Below are the mean nearest-neighbour distance and work function for 9 films that contain scandium. All values are my own calculations, done with LDA in CP2K 2026.2.

```
crystal,crystal structure,film,mean nearest-neighbour distance (Å),work function (eV)
La2Sc3S5(110),–,"9 Å, La at the surface",2.560,2.6
Y2Sc3N5(001),–,"11 Å, Y at the surface",2.204,2.8
ScTiN2(010),Pmmn,6.6 Å,2.081,3.1
ScSe(11-20),NiAs type,7.5 Å,2.614,3.5
MgSc(110),CsCl type,5.0 Å,2.974,3.6
YSc2N3(010),Immm,6.9 Å,2.218,3.7
ScNi2Sb(110),Heusler,8.7 Å,2.495,3.9
ScCo2Sn3(101),–,"8 Å, Sc at the surface",2.526,4.0
ScBSe3(100),I-4m2,7.2 Å,2.193,5.7
```

I get the largest work function for ScBSe3(100), at 5.7 eV, and the smallest work function for La2Sc3S5(110), at 2.6 eV. The mean nearest-neighbour distance and the work function do not appear to be related in any clear way here.